The following table gives calculated maximum gap near the Fermi level, change in volume per atom and distance to the site's neighbours for 8 point defects in crystals that contain oxygen. The calculations used r2SCAN and were carried out in the unnamed code.

| crystal | crystal structure | defect | max. gap near the Fermi level (eV) | change in volume (%) | mean distance to neighbours (Å) |
|---|---|---|---|---|---|
| LaVO4 | I4_1/amd | W-doped, cell of 36 atoms | 3.51 | 1.37 | 1.776 |
| AlAgO2 | P6_3/mmc | 5.56% As | 1.01 | 1.56 | 2.088 |
| LaAlO3 | R-3c | 25% P | 2.85 | 10.18 | 2.136 |
| ZnO | zinc blende | 3.7% Pb | 0.92 | 2.26 | 2.281 |
| Pb3O4 | Pbam | Ga-doped, cell of 28 atoms | 1.21 | 2.28 | 2.320 |
| Sc2O3 | R-3c | 6.25% Pb | 2.16 | 1.96 | 2.327 |
| ScTaO4 | P2/c | Ge-doped, cell of 24 atoms | 1.70 | 5.88 | 2.357 |
| CaWO4 | I4_1/a | 12.5% Ba | 4.66 | 3.56 | 2.645 |

The distance to the site's neighbours and the maximum gap near the Fermi level of these crystals do not follow each other in any clear way. Of the crystals listed, CaWO4 with 12.5% Ba has the largest maximum gap near the Fermi level (4.66 eV) and ZnO with 3.7% Pb has the smallest maximum gap near the Fermi level (0.92 eV).